### Computed values for crystals that contain beryllium: effective hole mass, effective electron mass and band gap

For 9 crystals that contain beryllium, the effective hole mass, effective electron mass and band gap were calculated with PBEsol, using GPAW 26.7.0, and are collected in the table below. The structures used here come from an earlier relaxation with r2SCAN. The mean atomic mass is simply worked out from the formula, not obtained from the calculations.

| crystal | hole mass (mₑ) | electron mass (mₑ) | band gap (eV) | mean atomic mass (u) |
|---|---|---|---|---|
| Mg3Zn2BeCd2S8 (Cmm2) | 0.544 | 0.20 | 2.24 | 43 |
| BeAl2C2 (P-3m1) | 0.495 | 0.40 | 0.92 | 17 |
| Mg4BeCdTe6 (Cm) | 0.397 | 0.15 | 1.96 | 82 |
| Na2BeSnS4 (I-4) | 0.622 | 0.35 | 2.32 | 38 |
| MgBe3Te4 (P-43m) | 0.316 | 0.39 | 2.24 | 70 |
| ZnBeHgTe3 (Cm) | 0.179 | 0.08 | 0.85 | 110 |
| Lu2BeP2S (P-6m2) | 0.376 | 0.55 | 0.80 | 75 |
| ZnBe2F6 (C222) | 3.667 | 0.76 | 5.92 | 22 |
| BeCd2Se3 (Cc) | 0.306 | 0.11 | 1.17 | 78 |

Crystals with a larger effective hole mass tend to have a lower mean atomic mass, though not without exception. Not every pair follows the tendency. Mg4BeCdTe6 has the larger effective hole mass (0.397 mₑ, compared with 0.316 mₑ for MgBe3Te4), yet its mean atomic mass is higher (82 u, compared with 70 u). No crystal in the table has an effective hole mass above that of ZnBe2F6, which is 3.667 mₑ, and none has one below that of ZnBeHgTe3, which is 0.179 mₑ. A mean effective hole mass of 1.463 mₑ is found for the 3 crystals that contain zinc, against 0.419 mₑ for the remaining ones.